Calculations with LDA in CP2K 2026.2 yield the lattice parameter c and Fermi velocity for 13 crystals of space group P-6m2 that contain phosphorus. These values make up the table.

| crystal | c (Å) | mean Fermi velocity (×10⁵ m/s) |
|---|---|---|
| Mo2AsP | 6.49 | 5.9 |
| Ni2AsP | 4.84 | 5.6 |
| Co2GeP | 4.93 | 5.2 |
| AlPN2 | 5.66 | 5.2 |
| Mo2SbP | 6.91 | 4.9 |
| Co2AsP | 4.87 | 4.9 |
| Co2BiP | 6.41 | 4.5 |
| Mo2SiP | 6.57 | 4.5 |
| Co2SbP | 5.12 | 4.2 |
| Mo2PN | 6.11 | 4.1 |
| Zn2PCl | 5.14 | 3.7 |
| Zn2PBr | 5.34 | 3.5 |
| Mn2AsP | 5.32 | 3.3 |

At 5.9 ×10⁵ m/s, the Fermi velocity of Mo2AsP is the highest in the table. At the other end stands Mn2AsP, with 3.3 ×10⁵ m/s. The lattice parameter c and the Fermi velocity show no clear relation in this table. Similar lattice parameters c need not mean similar Fermi velocities. For Mo2AsP and Co2BiP the lattice parameter c is 6.49 Å and 6.41 Å, while the Fermi velocity is 5.9 ×10⁵ m/s and 4.5 ×10⁵ m/s.